**Defect formation energy, maximum shift of a host atom and outward shift of the neighbours in point defects in crystals that contain chlorine**

Here we look at 8 point defects in crystals that contain chlorine. The table shows their defect formation energy, maximum shift of a host atom and outward shift of the neighbours. We calculated these values with rVV10, using the unnamed code.

| crystal | crystal structure | defect | defect formation energy (eV) | max. shift of a host atom (Å) | mean outward shift of neighbours (Å) |
|---|---|---|---|---|---|
| BiCl | C2/m | Bi vacancy (3-fold site), cell of 23 atoms | -0.232 | 1.529 | -0.30 |
| MgCl2 | CdI2 type | Mg vacancy, +1% biaxial strain in the (0001) plane, cell of 26 atoms | 7.811 | 0.051 | 0.02 |
| MoCl3 | C2/m | Mo vacancy, cell of 31 atoms | -2.387 | 0.220 | 0.02 |
| CrCl3 | R-3 | Cr vacancy, cell of 31 atoms | 5.279 | 0.181 | 0.06 |
| Ru2Br3Cl3 | Amm2 | Br vacancy (site 2 of 2), cell of 31 atoms | 2.398 | 0.189 | 0.11 |
| CoCl2 | C2/m | Cl vacancy, cell of 35 atoms | 1.199 | 0.258 | 0.23 |
| ZrI2Cl2 | P2/c | Cl vacancy, cell of 29 atoms | 3.878 | 0.299 | 0.26 |
| PaCl5 | C2/c | Cl vacancy (site 1 of 3), cell of 35 atoms | 0.059 | 0.835 | 0.31 |

The defect formation energy and the maximum shift of a host atom tend to move in opposite directions. Where the defect formation energy is higher, the maximum shift of a host atom is usually smaller. A few crystals may not follow this. The trend has exceptions, and the Cl vacancy in ZrI2Cl2 and the Mo vacancy in MoCl3 are one example. The Cl vacancy in ZrI2Cl2 has a higher defect formation energy than the Mo vacancy in MoCl3 (3.878 eV versus -2.387 eV). Still, the maximum shift of a host atom of the Cl vacancy in ZrI2Cl2 is larger (0.299 Å versus 0.220 Å). Which crystal has the highest defect formation energy? The answer is the Mg vacancy in MgCl2, with 7.811 eV. The lowest defect formation energy is found for the Mo vacancy in MoCl3, with -2.387 eV. We treat only neutral defects. The defect energies are given for exchange of atoms with the pure elements.